The table lists the distance to the site's neighbours, change in volume per atom and substitution energy of 13 point defects in crystals that contain gallium, calculated with MACE-MPA-0+D3(BJ) in MACE.

| crystal | crystal structure | defect | mean distance to neighbours (Å) | change in volume (%) | substitution energy (eV) |
|---|---|---|---|---|---|
| Sc2GaInO6 | R3 | Cd-doped, cell of 40 atoms | 2.273 | 2.868 | 3.2 |
| Ga6AsN5 | P31m | Pb-doped, cell of 36 atoms | 2.291 | 2.796 | 2.6 |
| Ga2SeS | R3m | As-doped, cell of 32 atoms | 2.427 | 1.450 | 1.6 |
| Ga2CdSe4 | I-4 | Bi-doped, cell of 35 atoms | 2.830 | 1.369 | 1.2 |
| Ga4Sb2AsP | Pm | Se-doped, cell of 32 atoms | 2.593 | 1.262 | -0.1 |
| ScGaBi2O6 | R3 | Pb-doped, cell of 40 atoms | 2.561 | 0.169 | 0.7 |
| Ga3Te2Se | C2/m | Ge-doped, cell of 36 atoms | 2.554 | 0.147 | 0.8 |
| GaIn3P4 | P-43m | Zn-doped, cell of 32 atoms | 2.400 | -0.292 | 0.3 |
| AlGa3In2SbAs5 | Cm | Cd-doped, cell of 36 atoms | 2.667 | -0.310 | 0.2 |
| GaIn3TeSe3 | P3m1 | Br-doped, cell of 32 atoms | 2.804 | -0.506 | -1.0 |
| GaIn5As2N4 | P31m | Si-doped, cell of 36 atoms | 2.469 | -0.634 | 1.2 |
| Ga5InN6 | P3m1 | Si-doped, cell of 36 atoms | 1.791 | -1.032 | -0.9 |
| Ga4SeS3 | P3m1 | Cl-doped, cell of 32 atoms | 2.460 | -1.077 | -0.3 |

Crystals with a larger change in volume per atom mostly have a higher substitution energy as well. Compare Se-doped Ga4Sb2AsP with Si-doped GaIn5As2N4: Se-doped Ga4Sb2AsP has the larger change in volume per atom (1.262 % versus -0.634 %) but the lower substitution energy (-0.1 eV versus 1.2 eV). The substitution energy peaks at 3.2 eV for Cd-doped Sc2GaInO6 and bottoms out at -1.0 eV for Br-doped GaIn3TeSe3. We treat the defects as neutral and take the pure elements as the source and sink of exchanged atoms.